## Computed values: band gaps of crystals that contain oxygen

In this example, GPAW and PBE were used to calculate the band gaps for 13 crystals that contain oxygen, and the results are collected in the table below. Strictly speaking, the mean atomic mass is not a result of these calculations but a value that follows from the formula.

```
crystal	structure	mean atomic mass (u)	band gap (eV)
TiSi3O8	P3	21.68	4.22
HfO2	fluorite	70.16	3.72
Hf3SiO8	R-3	57.63	3.14
Y2ScAlO6	P-6m2	34.57	3.13
NaLiTa2O6	Amm2	48.78	2.37
LiTa2AgO6	R32	57.27	1.97
BaNaZrBiO6	F-43m	55.65	1.22
Sr6SnPbO2	Fm-3m	88.36	0.00
Ba2VSiO6	P4/mmm	44.97	0.00
SrCaTa2O6	P4/mmm	58.56	0.00
Al3Fe3S4O4	R3m	31.48	0.00
PbO2	P4_2/mnm	79.73	0.00
GeO2	fluorite	34.88	0.00
```

Even with almost the same mean atomic mass, 57.63 u for Hf3SiO8 and 58.56 u for SrCaTa2O6, these two crystals differ clearly in band gap, at 3.14 eV and 0.00 eV. A first guess might be that mean atomic mass and band gap go together, but in this table they show no clear relation.